The following table gives calculated values for 13 crystals that contain oxygen: the minimum optical phonon frequency and mean nearest-neighbour distance, obtained with PBEsol in VASP. The mean atomic mass is not a result of the calculations. It follows directly from the chemical formula.

```
crystal           structure  mean atomic mass (u)  min. optical phonon at Γ (cm⁻¹)  mean nearest-neighbour distance (Å)
ScTaO4                   Pc                    48                           130.82                                 2.00
CaPbO3                  R-3                    59                           100.58                                 2.19
Sc2ZnO4                 R3m                    31                            93.45                                 2.03
La2SiGeO7                Cm                    45                            58.09                                 1.82
ZnSnO2                  R3m                    54                            51.12                                 2.08
CsO                   P-62m                    74                            41.06                                 2.19
CuPb2BrO2              R-3m                    98                            29.26                                 2.24
Sr4Bi2O              I4/mmm                   112                           −51.62                                 2.86
ZrSi2GeO8              Cmm2                    29                           −69.84                                 1.82
YScAl2O6               Imm2                    28                           −79.08                                 1.93
InFeO3     cubic perovskite                    44                          −103.04                                 2.02
ScTaPb2O6            P4/mmm                    74                          −133.10                                 2.14
LiWO3      cubic perovskite                    48                          −187.95                                 2.09
```

Sorting the crystals by mean atomic mass leaves the minimum optical phonon frequency without any clear order, so the two appear unrelated in this set. The highest minimum optical phonon frequency belongs to ScTaO4, at 130.82 cm⁻¹. The lowest minimum optical phonon frequency belongs to LiWO3, at −187.95 cm⁻¹.

When the table lists a phonon frequency below zero, that frequency is in fact imaginary, which tells us that the structure is not stable in this form.